The table below lists the ionisation energy, interlayer binding energy and electron affinity of 6 sheets that contain selenium, all calculated with LDA in GPAW.

| crystal | form | ionisation energy (eV) | binding energy of the two layers (J/m²) | electron affinity (eV) |
|---|---|---|---|---|
| Bi2Te2Se | parallel, Te over Se | 5.26 | 0.286 | 4.9 |
| InSe | turned 180°, Se over a hollow | 5.72 | 0.173 | 4.7 |
| HfSeS | turned 180°, S over S | 5.80 | 0.170 | 5.3 |
| WSe2 | turned 180°, Se over W | 5.20 | 0.217 | 3.9 |
| MoSe2 | turned 180°, Se over Se | 5.57 | 0.091 | 4.1 |
| GaSe | turned 180°, Se over Se | 5.80 | 0.066 | 4.0 |

The interlayer binding energy and the ionisation energy broadly move in opposite directions. Where the interlayer binding energy is higher, the ionisation energy is usually lower. A counterexample is provided by Bi2Te2Se, whose interlayer binding energy of 0.286 J/m² is higher than the 0.217 J/m² of WSe2, while its ionisation energy of 5.26 eV is higher than that of WSe2, which is 5.20 eV. The two ends of the range in interlayer binding energy are marked by Bi2Te2Se, with 0.286 J/m², and by GaSe, with 0.066 J/m².